Table of degree of spin polarisation near the Fermi level and maximum atomic spin moment for crystals that contain vanadium

Below you find the degree of spin polarisation near the Fermi level and maximum atomic spin moment of 8 crystals that contain vanadium. None of these values were measured. They were calculated with vdW-DF-cx in VASP. All structures had been relaxed in advance. That relaxation used PBE+D3(BJ), a different method.

| crystal | structure | degree of spin polarisation (%) | max. spin moment of an atom (μB) |
|---|---|---|---|
| VAlTe4 | P-6m2 | 30 | 0.85 |
| NbVSe2S2 | P3m1 | 20 | 0.79 |
| VPtTe4 | P2/m | 47 | 1.57 |
| V2Se3S | P3m1 | 25 | 0.79 |
| ScVTe4 | P-6m2 | 3 | 0.91 |
| VInTe4 | P-6m2 | 6 | 1.35 |
| VGaSe2S2 | P-4m2 | 60 | 1.05 |
| VSnSe4 | P2/m | 41 | 0.81 |

Which crystal has the highest degree of spin polarisation near the Fermi level? The answer is VGaSe2S2, with 60 %. The lowest degree of spin polarisation near the Fermi level is found for ScVTe4, with 3 %. Next, compare the degree of spin polarisation near the Fermi level with the maximum atomic spin moment. In this table, the two show no clear relation.